### Calculated gap between filled and empty levels and maximum atomic spin moment of point defects in crystals that contain calcium

The table lists the gap between filled and empty levels and maximum atomic spin moment of 8 point defects in crystals that contain calcium, calculated with PBEsol in VASP. The crystal structures used here had been relaxed beforehand with PBE.

```
crystal     crystal structure                                                             defect  gap between filled and empty levels (eV)  max. spin moment of an atom (μB)
CaZrNb2O8                  C2                         Nb vacancy (site 1 of 2), cell of 23 atoms                                     0.000                               0.9
Ca2WMoO8                  I-4                                          Y-doped, cell of 24 atoms                                     0.000                               0.3
CaPdBr6                   R-3                                         Ag-doped, cell of 32 atoms                                     0.000                               0.2
CaF2                   I4/mmm  Sc-doped, +1% biaxial strain in the (001) plane, cell of 24 atoms                                     0.000                               0.7
CaZnF4                 I4_1/a                                       Zn vacancy, cell of 23 atoms                                     0.030                               0.2
CaAlF5                   C2/c                                         Ge-doped, cell of 28 atoms                                     0.121                               0.4
Rb2CaSnCl6                 R3                         Rb vacancy (site 1 of 2), cell of 29 atoms                                     0.211                               0.3
CaMgC4                     Cm                          C vacancy (site 4 of 4), cell of 23 atoms                                     0.384                               0.7
```

No clear relation between the maximum atomic spin moment and the gap between filled and empty levels is seen in this table.